# Density of states near the Fermi level, mean nearest-neighbour distance and density of crystals that contain zirconium

This table contains 12 crystals that contain zirconium. Their density of states near the Fermi level, mean nearest-neighbour distance and density were computed with r2SCAN in the unnamed plane-wave code.

| crystal | DOS within 0.2 eV of the Fermi level (states/eV per atom) | mean nearest-neighbour distance (Å) | density (g/cm³) |
|---|---|---|---|
| ZrCoF6 (Fm-3m) | 0.961 | 2.012 | 3.36 |
| YZrHf2 (Pmm2) | 0.768 | 3.188 | 9.05 |
| ZrTi2O (Cmmm) | 0.574 | 2.144 | 5.69 |
| ZrTiCu (I4mm) | 0.543 | 2.723 | 6.52 |
| ZrAg5 (P4/mmm) | 0.476 | 2.896 | 9.66 |
| ZrWSiGe (Pmm2) | 0.475 | 2.559 | 9.20 |
| Zr2N (rutile) | 0.452 | 2.270 | 6.74 |
| ZrH2 (fluorite) | 0.442 | 2.078 | 5.60 |
| Zr4CN3 (I4/mmm) | 0.275 | 2.293 | 7.06 |
| Ba2ZrNbO6 (Fm-3m) | 0.220 | 2.224 | 6.44 |
| ZrNb3N4 (P-6m2) | 0.220 | 2.213 | 8.07 |
| ZrSiGe2N4 (I-4) | 0.161 | 1.943 | 4.67 |

With 9.66 g/cm³, the density of ZrAg5 is the highest in the table. That of ZrCoF6, 3.36 g/cm³, is the lowest. As a rule, crystals whose mean nearest-neighbour distance is larger also have a higher density. An exception is formed by ZrTiCu and ZrNb3N4: ZrTiCu has the larger mean nearest-neighbour distance (2.723 Å against 2.213 Å), yet its density is lower (6.52 g/cm³ against 8.07 g/cm³).